Data set on crystals of space group Imm2, with formation energy and volume per atom

The values below were calculated, not measured. They cover formation energy and volume per atom for 10 crystals of space group Imm2 and were obtained with SevenNet-l3i5 in SevenNet 0.13.0.

| crystal | formation energy (eV/atom) | volume per atom (Å³) |
|---|---|---|
| WSi2C3 | 0.1730 | 11.3 |
| Sc2GeTe2Se2 | −0.9929 | 26.7 |
| ZrHfNb2WN5 | −1.0824 | 11.3 |
| GeAs2Te2S2 | 0.0074 | 28.0 |
| Hf2Pb4Sb2O13 | −1.9903 | 14.8 |
| Si2Sn | 0.1631 | 25.3 |
| Ta2Sn2Pb4O13 | −1.9215 | 14.8 |
| NiRu5Si3Ge3 | −0.3750 | 13.2 |
| Y2ScAlInN5 | −1.1277 | 12.7 |
| SrCaZr2O6 | −3.2289 | 14.0 |

Averaged over the 3 crystals that contain germanium, the volume per atom was 22.6 Å³. For the rest it was 14.9 Å³. The formation energy and the volume per atom did not follow each other in any clear way here.

The calculations did not settle whether all of these crystals can be made, and some have never been made.